# Crystals of space group Fm-3m: lattice parameter a and minimum optical phonon frequency

Each of the 7 crystals of space group Fm-3m in this table has its lattice parameter a and minimum optical phonon frequency given, calculated with r2SCAN+D3(BJ) in the unnamed code.

| crystal | a (Å) | min. optical phonon at Γ (cm⁻¹) |
|---|---|---|
| Ba2TiSiO6 | 7.746 | 128.5 |
| Ba2LuSbO6 | 8.339 | 69.4 |
| Cs2SiF6 | 8.823 | 69.2 |
| Cs2PdI6 | 11.349 | 24.8 |
| Ba2YSbO6 | 8.408 | 20.8 |
| Ba2LaSbO6 | 8.642 | -113.1 |
| TiCd2SiO6 | 7.381 | -278.6 |

Knowing the minimum optical phonon frequency of a crystal in this table tells us little about its lattice parameter a. The minimum optical phonon frequency ranges from -278.6 cm⁻¹ for TiCd2SiO6 up to 128.5 cm⁻¹ for Ba2TiSiO6. The negative entries in the phonon table are not errors. They stand for imaginary frequencies, and an imaginary frequency means the structure is not stable in the form given. Calculations of this kind do not show whether all of these crystals can be made, and some of them exist only on paper.